The change in volume per atom and distance to the site's neighbours of point defects in crystals that contain gallium

The table below lists the change in volume per atom and distance to the site's neighbours of 13 point defects in crystals that contain gallium, all calculated with PET-OMat-S in UPET.

| crystal | crystal structure | defect | change in volume (%) | mean distance to neighbours (Å) |
|---|---|---|---|---|
| AlGa2In3N6 | P3m1 | 11.1% Zn | -1.58 | 2.046 |
| AlGaSbAs | Pmm2 | 12.5% Se | -0.98 | 2.612 |
| Ga2O3 | C2/m | 25% Ni | -0.67 | 2.027 |
| AlGa2In3P6 | P3m1 | Si-doped, cell of 36 atoms | -0.42 | 2.336 |
| GaAs | wurtzite | Si-doped, cell of 36 atoms | -0.08 | 2.428 |
| GaN | zinc blende | Li-doped, cell of 32 atoms | 0.42 | 2.072 |
| AlGa2In5Sb8 | Amm2 | 10% Sn | 0.60 | 2.892 |
| GaAgSe2 | I-42d | Sb-doped, cell of 40 atoms | 1.03 | 2.662 |
| Al6Ga2P3N5 | R3m | Sn-doped, cell of 48 atoms | 1.10 | 2.556 |
| GaAlN2 | P3m1 | 16.7% Ge | 1.10 | 1.975 |
| ZrGa6W | C2/m | 16.7% Ge | 1.15 | 2.867 |
| ScGaO3 | R3c | W-doped, cell of 40 atoms | 1.72 | 2.122 |
| Al2Ga2SnO8 | C2/m | 2.5% Cl | 1.99 | 2.427 |

At 1.99 %, the change in volume per atom of Al2Ga2SnO8 with 2.5% Cl is largest among these crystals, and at -1.58 %, that of AlGa2In3N6 with 11.1% Zn is smallest. Neither a rising nor a falling tendency of the distance to the site's neighbours with the change in volume per atom can be made out in these data. For the 3 crystals that contain indium, the change in volume per atom averages -0.47 %. The remaining entries average 0.68 %.